Electron affinity, minimum direct gap and ionisation energy for films that contain nitrogen

Here are electron affinity, minimum direct gap and ionisation energy for 11 films that contain nitrogen. The calculations used PBE and were carried out in GPAW. The input structures had been relaxed with LDA.

\begin{tabular}{lrrrrr}
\hline
crystal & crystal structure & film & electron affinity (eV) & minimum direct gap (eV) & ionisation energy (eV) \\
\hline
Ga3As2N(10-10) & – & 10 Å, N at the surface & 4.5 & 0.232 & 4.718 \\
Al2Ga2In2As5N(11-20) & – & 8 Å, N at the surface & 4.0 & 1.020 & 4.974 \\
Al4As3N(10-10) & – & 14 Å, N at the surface & 3.7 & 1.030 & 4.716 \\
ScAlN2(110) & P4/mmm & 12.8 Å & 2.3 & 1.217 & 3.531 \\
Si15As2N18(0001) & – & 7 Å, As at the surface & 4.1 & 1.313 & 5.319 \\
Si15Sb2N18(0001) & – & 7 Å, Sb at the surface & 3.6 & 1.593 & 5.221 \\
Si15P2N18(0001) & – & 7 Å, P at the surface & 4.3 & 1.725 & 5.796 \\
Si3N4(0001) & – & 7 Å, N at the surface & 3.8 & 1.926 & 5.709 \\
AlN(10-10) & wurtzite & 5.4 Å & 3.0 & 2.704 & 5.624 \\
Si2N2O(010) & Cmc2\_1 & 8.2 Å & 3.1 & 3.287 & 6.263 \\
BN(11-20) & wurtzite & 5.1 Å & 2.4 & 3.937 & 6.384 \\
\hline
\end{tabular}

The minimum direct gap ranges from 0.232 eV for Ga3As2N(10-10) to 3.937 eV for BN(11-20). Where the minimum direct gap is larger, the ionisation energy is usually higher too.

ScAlN2(110) and Ga3As2N(10-10) run against this tendency. The minimum direct gap of ScAlN2(110) is larger, at 1.217 eV against 0.232 eV. Yet its ionisation energy is lower, at 3.531 eV against 4.718 eV. The mean minimum direct gap is 0.899 eV for the 4 crystals that contain arsenic. For the remaining crystals it is 2.341 eV.